Computed distance to the site's neighbours and change in volume per atom of selected scandium-doped crystals that contain aluminium

The table lists the distance to the site's neighbours and change in volume per atom of 7 scandium-doped crystals that contain aluminium, calculated with SevenNet-0 in SevenNet 0.13.0.

```
crystal,crystal structure,defect,mean distance to neighbours (Å),change in volume (%)
AlAgS2,P3m1,"Sc-doped, cell of 36 atoms",2.58,1.4
GaAl3N4,Pmc2_1,"Sc-doped, cell of 32 atoms",2.06,2.2
GaAlN2,P3m1,"Sc-doped, cell of 48 atoms",2.05,1.5
HfAl2,P6_3/mmc,"Sc-doped, cell of 36 atoms",3.14,0.3
LaAlO3,R-3c,"Sc-doped, cell of 40 atoms",2.06,2.8
AlGaIn2S6,R3,"Sc-doped, cell of 30 atoms",2.60,-0.6
Zn3Al2Se6,R3,"Sc-doped, cell of 44 atoms",2.67,0.9
```

With some exceptions, the crystals with a larger distance to the site's neighbours are those with a smaller change in volume per atom. One deviation concerns Sc-doped LaAlO3 and Sc-doped GaAlN2: with 2.06 Å against 2.05 Å, Sc-doped LaAlO3 has the larger distance to the site's neighbours, yet its change in volume per atom, 2.8 %, is larger than the 1.5 % of Sc-doped GaAlN2. The largest distance to the site's neighbours in the table is found for Sc-doped HfAl2, with 3.14 Å. The smallest distance to the site's neighbours is that of Sc-doped GaAlN2, with 2.05 Å.